### Computed formation energy and mean nearest-neighbour distance across crystals of three elements

This table brings together the formation energy and mean nearest-neighbour distance of 7 crystals of three elements. The numbers come from calculations with SevenNet-0 in SevenNet. The mean atomic mass in the table is not a calculated result but follows directly from each formula.

| crystal | structure | formation energy (eV/atom) | mean nearest-neighbour distance (Å) | mean atomic mass (u) |
|---|---|---|---|---|
| NaHF2 | R-3m | -2.250 | 1.445 | 15.50 |
| YGa7N8 | Cmmm | -0.275 | 2.097 | 43.06 |
| TiBiO3 | R3m | -2.073 | 2.055 | 60.97 |
| LiMn2Se4 | spinel | -0.570 | 2.515 | 61.81 |
| TaBiO4 | Pmn2_1 | -2.093 | 2.049 | 75.65 |
| In8As5P3 | Amm2 | -0.222 | 2.610 | 86.63 |
| SrFePt | Imma | -0.225 | 2.780 | 112.85 |

There is a general tendency for a higher formation energy to come with a larger mean nearest-neighbour distance, with some exceptions. Compare LiMn2Se4 with YGa7N8: the mean nearest-neighbour distance is larger for LiMn2Se4 (2.515 Å against 2.097 Å), while the formation energy is lower (-0.570 eV/atom against -0.275 eV/atom). The mean nearest-neighbour distance spans from 1.445 Å for NaHF2 up to 2.780 Å for SrFePt.